A table of gap between filled and empty levels, change in volume per atom and distance to the site's neighbours for point defects in crystals that contain germanium

The values in the table are the gap between filled and empty levels, change in volume per atom and distance to the site's neighbours of 8 point defects in crystals that contain germanium, each calculated with PBEsol in the unnamed plane-wave code.

```
crystal    crystal structure                      defect  gap between filled and empty levels (eV)  change in volume (%)  mean distance to neighbours (Å)
GeBi2O5               Cmc2_1  Si-doped, cell of 32 atoms                                      2.41                -0.913                             1.65
Al2SiGeO7                 Cm                     7.14% F                                      0.10                 3.244                             1.72
GeO2                  rutile                    12.5% Fe                                      0.48                -0.892                             1.87
Si5GeN8                  I-4                      20% In                                      0.00                 9.967                             2.04
MgGeN2                Pna2_1   P-doped, cell of 32 atoms                                      2.12                 4.236                             2.31
Si3Ge4                  Imm2                    8.33% As                                      0.00                 0.598                             2.49
SiGe3                  P-4m2  As-doped, cell of 32 atoms                                      0.00                 1.255                             2.51
Co2SiGe                 P2_1                      25% Sb                                      0.00                 5.784                             2.70
```

Where the gap between filled and empty levels was larger, the distance to the site's neighbours was usually smaller. A counterexample came from P-doped MgGeN2 and Al2SiGeO7 with 7.14% F: with 2.12 eV the gap between filled and empty levels of P-doped MgGeN2 was larger than the 0.10 eV of Al2SiGeO7 with 7.14% F, but its distance to the site's neighbours of 2.31 Å was larger than 1.72 Å.